This table lists 6 crystals of three elements together with their density, Debye temperature, minimum optical phonon frequency and maximum zone-centre phonon frequency without LO shift, each computed with PBEsol+U as implemented in VASP.

| crystal | density (g/cm³) | elastic Debye temperature (K) | min. optical phonon at Γ (cm⁻¹) | max. phonon at Γ, no LO shift (cm⁻¹) |
|---|---|---|---|---|
| CuAgSe (Cmcm) | 7.235 | 176.7 | 17.3 | 228.9 |
| Zn2TeSe (P3m1) | 5.732 | 242.6 | 42.9 | 213.2 |
| FeSbI (Pmn2_1) | 7.831 | 315.0 | 103.5 | 266.4 |
| FeAsI (Pmn2_1) | 7.513 | 362.4 | 113.1 | 292.7 |
| FePI (Pmn2_1) | 6.763 | 415.5 | 118.0 | 373.8 |
| TiSiO4 (I-4m2) | 3.776 | 754.4 | 244.4 | 804.9 |

The ranking by minimum optical phonon frequency coincides fully with the ranking by Debye temperature.